**Calculated elastic constant C33, maximum zone-centre phonon frequency without LO shift, elastic constant C13 and bulk modulus of crystals of space group P4/mmm**

Below, 11 crystals of space group P4/mmm are listed together with their elastic constant C33, maximum zone-centre phonon frequency without LO shift, elastic constant C13 and bulk modulus. All values were computed in the unnamed plane-wave code with LDA.

```
crystal    C33 (GPa)  max. phonon at Γ, no LO shift (cm⁻¹)  C13 (GPa)  bulk modulus (GPa)
Sc2AlCo        110.7                                290.38         89               104.1
Sc2GaCo        133.6                                275.60         94               113.3
Al3Co          168.3                                320.93         65               115.4
MnZnS2         179.7                                286.67         49                89.4
Sr2TiBiO6      308.4                                777.05         82               160.8
Mn4FeCo3       327.5                                314.92        216               253.2
SrCaSn2O6      345.6                                816.79         89               174.7
ScAl2BiO6      392.3                                900.18        132               222.7
LaLuAl2O6      408.0                                853.28        135               227.8
Mn2FeNi        508.4                                279.20        230               323.0
Mn6NiIrN2      674.7                                781.47        162               338.1
```

Mn6NiIrN2 and MnZnS2 mark the two ends of the bulk modulus range, at 338.1 GPa and 89.4 GPa respectively. A higher bulk modulus is, for most entries, accompanied by a higher elastic constant C33. Sc2GaCo and MnZnS2 run counter to this tendency. With 113.3 GPa, Sc2GaCo has a higher bulk modulus than MnZnS2 with 89.4 GPa, but a lower elastic constant C33: 133.6 GPa compared with 179.7 GPa. The tendency is also not followed by Mn4FeCo3 relative to ScAl2BiO6. The bulk modulus is higher for Mn4FeCo3 (253.2 GPa) than for ScAl2BiO6 (222.7 GPa), whereas the elastic constant C33 is lower for Mn4FeCo3 (327.5 GPa) than for ScAl2BiO6 (392.3 GPa). Averaged over the 4 crystals that contain manganese, the bulk modulus is 250.9 GPa. For the remaining crystals the mean is 159.8 GPa.